For 10 crystals of space group P4/mmm, we calculated the density and volume per atom. The calculations used HISS and were carried out in the unnamed plane-wave code. The mean atomic mass is not a computed result. It follows directly from each formula.

```
crystal  density (g/cm³)  volume per atom (Å³)  mean atomic mass (u)
NbAu3              16.36                17.348                170.95
Y3Zn2Au             7.13                23.062                 99.07
Nb5Co4W            10.20                14.391                 88.41
Y3Zn2Ag             5.96                23.454                 84.22
Ti3Zn2W             8.11                15.641                 76.37
TiAlAg2             7.13                16.911                 72.65
TaVC2              10.74                 9.889                 63.98
AlNi2Ge             7.72                11.673                 54.25
Ti5Cu3              5.96                14.982                 53.75
TiAlCu2             6.09                13.758                 50.49
```

The volume per atom and the mean atomic mass mostly move together. A larger volume per atom usually comes with a higher mean atomic mass. TiAlAg2 and Nb5Co4W break the pattern. The volume per atom of TiAlAg2, 16.911 Å³, is larger than the 14.391 Å³ of Nb5Co4W. Even so, its mean atomic mass is lower: 72.65 u against 88.41 u. One more pair runs against the pattern, Y3Zn2Ag and NbAu3. Of the two, Y3Zn2Ag has the larger volume per atom, 23.454 Å³ against 17.348 Å³. Its mean atomic mass is still lower, at 84.22 u compared with 170.95 u for NbAu3.